For 16 crystals of three elements, the mean nearest-neighbour distance, shear modulus and elastic constant C33 given below were obtained from RPBE calculations performed in SIESTA.

```
crystal   structure  mean nearest-neighbour distance (Å)  shear modulus (GPa)  C33 (GPa)
TaNbC2       P4/mmm                                 2.25                  195        631
HfNbC2       P4/mmm                                 2.29                  192        558
NiPtRu2      P4/mmm                                 2.67                  121        346
Al3SbAs2       P3m1                                 2.54                   36        118
LiLa2Rh2     P4/mbm                                 2.96                   16        100
Lu2Mg9Sc      P-3m1                                 3.24                   15         93
SiGe2Sn       P-4m2                                 2.56                   37         91
Al2SbAs       P-4m2                                 2.58                   33         86
Li3GaIn         R3m                                 2.80                   25         79
Zn2SeS        P-4m2                                 2.43                   24         75
Mg2TeS          R3m                                 2.60                   15         66
MgSnAs2         R3m                                 2.66                   17         62
Mg2SeS        P-4m2                                 2.56                   20         62
BaAuBi     P6_3/mmc                                 3.20                   21         47
BaAgBi     P6_3/mmc                                 3.23                   21         43
CaPdBr6         R-3                                 2.60                    8         38
```

For the majority of entries, a higher elastic constant C33 is accompanied by a higher shear modulus. LiLa2Rh2 and Zn2SeS depart from this tendency. LiLa2Rh2 has the higher elastic constant C33 (100 GPa against 75 GPa), yet its shear modulus (16 GPa) is lower than that of Zn2SeS (24 GPa). Among the entries, the highest elastic constant C33 belongs to TaNbC2, at 631 GPa, and the lowest to CaPdBr6, at 38 GPa.